For this table we took 7 crystals that contain oxygen and ran LDA calculations in GPAW 26.7.0 to get their band gaps. The geometries came from an earlier relaxation with PBE. We did not compute the mean atomic mass. We just read it off the chemical formula.

| crystal | band gap (eV) | mean atomic mass (u) |
|---|---|---|
| SnO2 (P4_2/nmc) | 0.66 | 50.24 |
| BaZr2TiPb2O9 (P3m1) | 2.51 | 61.74 |
| TaNbO5 (P2/m) | 2.52 | 50.55 |
| AlGaO3 (C2/m) | 2.89 | 28.94 |
| LaYAl2O6 (P4/mmm) | 3.05 | 37.78 |
| Y2SiGeO7 (Cm) | 4.23 | 35.50 |
| Si3GeO8 (P-4) | 5.36 | 23.74 |

There was a rough trend the other way round: a larger band gap tended to come with a lower mean atomic mass. Take BaZr2TiPb2O9 and SnO2. BaZr2TiPb2O9 had a larger band gap (2.51 eV vs. 0.66 eV) but a higher mean atomic mass (61.74 u vs. 50.24 u), which went against the trend. For band gap, the range ran from 0.66 eV for SnO2 up to 5.36 eV for Si3GeO8.

We should keep in mind that calculations of this kind do not settle whether all of these crystals can be made. Some are known only on paper.